Computed values: density of states near the Fermi level and mean nearest-neighbour distance of films with (001) faces

In this example, VASP and PW91 were used to calculate the density of states near the Fermi level and mean nearest-neighbour distance for 10 films with (001) faces, and the results are collected in the table below.

| crystal | crystal structure | film | DOS within 0.2 eV of the Fermi level (states/eV per atom) | mean nearest-neighbour distance (Å) |
|---|---|---|---|---|
| W3Si4As2(001) | – | 12 Å, As at the surface | 0.722 | 2.6360 |
| W3Si4Ge2(001) | – | 12 Å, Ge at the surface | 0.654 | 2.6245 |
| W2Mo(001) | Fmmm | 20.0 Å | 0.638 | 2.7189 |
| WSi2(001) | – | 12 Å, Si at the surface | 0.518 | 2.5752 |
| CuAuSn(001) | – | 13 Å, Sn at the surface | 0.459 | 2.7543 |
| InCu2Au2Sn(001) | – | 13 Å, In at the surface | 0.453 | 2.7519 |
| Cu2Au2SnPb(001) | – | 13 Å, Pb at the surface | 0.402 | 2.7513 |
| Cu2Au2SnSb(001) | – | 13 Å, Sb at the surface | 0.389 | 2.7378 |
| AlNi(001) | P2_13 | 9.3 Å | 0.368 | 2.4087 |
| NbSi2(001) | I4/mmm | 12.2 Å | 0.366 | 2.5887 |

Within this table, knowing the mean nearest-neighbour distance of a crystal does not help to predict its density of states near the Fermi level in any clear way. Of the crystals listed, 4 contain tungsten. Their mean density of states near the Fermi level is 0.633 states/eV per atom, while the others have a mean of 0.406 states/eV per atom.